**Summary of density, longitudinal speed of sound and maximum zone-centre phonon frequency without LO shift for crystals of space group R3m**

The following table summarises density, longitudinal speed of sound and maximum zone-centre phonon frequency without LO shift for 8 crystals of space group R3m. The values were computed in UPET at the PET-MAD-S 1.6+D3(BJ) level.

<table>
<tr><th>crystal</th><th>density (g/cm³)</th><th>longitudinal speed of sound (km/s)</th><th>max. phonon at Γ, no LO shift (cm⁻¹)</th></tr>
<tr><td>Al4GaN5</td><td>3.9</td><td>9.702</td><td>856.98</td></tr>
<tr><td>AlGa4N5</td><td>5.6</td><td>7.887</td><td>793.78</td></tr>
<tr><td>Sc4GaN5</td><td>3.9</td><td>7.425</td><td>696.70</td></tr>
<tr><td>AlGa4P5</td><td>3.8</td><td>6.217</td><td>463.52</td></tr>
<tr><td>AlGa4As5</td><td>5.0</td><td>4.913</td><td>380.99</td></tr>
<tr><td>AlGa3In3As7</td><td>5.3</td><td>4.463</td><td>373.98</td></tr>
<tr><td>AlGa4Sb5</td><td>5.3</td><td>4.093</td><td>325.73</td></tr>
<tr><td>AlGa3TlSb5</td><td>5.8</td><td>3.724</td><td>320.26</td></tr>
</table>

Values of the longitudinal speed of sound range from 3.724 km/s for AlGa3TlSb5 to 9.702 km/s for Al4GaN5. The order of the crystals by longitudinal speed of sound is identical to their order by maximum zone-centre phonon frequency without LO shift. The 3 crystals that contain nitrogen have a mean longitudinal speed of sound of 8.338 km/s, the others one of 4.682 km/s.